**Crystals of space group R-3 that contain arsenic: calculated mean nearest-neighbour distance, lattice parameter c and density**

For 6 crystals of space group R-3 that contain arsenic, the mean nearest-neighbour distance, lattice parameter c and density were calculated with PET-OMAD-S using UPET 0.3.1, and the values are given below. The mean atomic mass is included for reference and follows from the formula rather than from the calculations.

| crystal | mean atomic mass (u) | mean nearest-neighbour distance (Å) | c (Å) | density (g/cm³) |
|---|---|---|---|---|
| PdPt3As8 | 107.59 | 2.452 | 10.377 | 9.966 |
| Pd3PtAs8 | 92.81 | 2.455 | 10.378 | 8.592 |
| LiAsF6 | 24.48 | 1.814 | 13.242 | 3.314 |
| Li2TaAsO6 | 36.57 | 1.890 | 13.299 | 6.252 |
| LiAsO3 | 25.97 | 1.882 | 14.253 | 4.410 |
| NaAsF6 | 26.49 | 1.850 | 14.325 | 2.941 |

Of all entries, PdPt3As8 has the highest density, at 9.966 g/cm³, while NaAsF6 has the lowest, at 2.941 g/cm³. Where the mean nearest-neighbour distance is larger, the density is mostly higher too. Against the trend, a larger mean nearest-neighbour distance is found for Pd3PtAs8 than for PdPt3As8 (2.455 Å and 2.452 Å), whereas the density of Pd3PtAs8 is lower: 8.592 g/cm³, compared with 9.966 g/cm³.